# Table of calculated maximum zone-centre phonon frequency without LO shift, density of states near the Fermi level and minimum optical phonon frequency for crystals that contain iron

For 14 crystals that contain iron, the maximum zone-centre phonon frequency without LO shift, density of states near the Fermi level and minimum optical phonon frequency given in the table were obtained from PBE calculations performed with the unnamed code.

| crystal | structure | max. phonon at Γ, no LO shift (cm⁻¹) | DOS within 0.2 eV of the Fermi level (states/eV per atom) | min. optical phonon at Γ (cm⁻¹) |
|---|---|---|---|---|
| GaFe2Co | P4/mmm | 275 | 0.735 | 160.3 |
| FePd3 | Pmmm | 208 | 0.769 | 90.5 |
| Fe3Si | Fm-3m | 331 | 0.756 | 256.3 |
| FeNi2 | I4/mmm | 280 | 0.814 | 173.4 |
| BiFeO3 | R3c | 546 | 0.603 | 80.5 |
| FePd | C2/m | 264 | 0.690 | 93.6 |
| GaFe3 | Cu3Au type | 286 | 0.463 | 185.2 |
| La2FeCoSi2 | P-4m2 | 367 | 0.525 | 96.4 |
| FeCuSeO | P3m1 | 393 | 0.651 | 64.9 |
| MnFeW2 | P4/mmm | 183 | 1.099 | 112.1 |
| Ba2FeMoO6 | Fm-3m | 672 | 0.203 | 114.2 |
| FePt2 | I4/mmm | 254 | 0.703 | 83.7 |
| La2AlFeO6 | P4/mmm | 628 | 0.274 | 72.0 |
| KTi2FeO6 | P4/mmm | 759 | 0.176 | -273.9 |

Of all entries, MnFeW2 shows the highest density of states near the Fermi level, 1.099 states/eV per atom, and KTi2FeO6 the lowest, 0.176 states/eV per atom. A lower maximum zone-centre phonon frequency without LO shift is mostly found in crystals whose density of states near the Fermi level is higher.

This trend does not hold for every pair, however. Of Fe3Si and FePd, Fe3Si has the higher density of states near the Fermi level (0.756 states/eV per atom against 0.690 states/eV per atom), yet its maximum zone-centre phonon frequency without LO shift (331 cm⁻¹) is higher than that of FePd (264 cm⁻¹). A mean density of states near the Fermi level of 0.381 states/eV per atom is found for the 5 crystals that contain oxygen, against 0.728 states/eV per atom for the remaining crystals. Negative entries among the phonon frequencies in this table stand for imaginary modes, and their presence means that the corresponding structure is unstable in this form.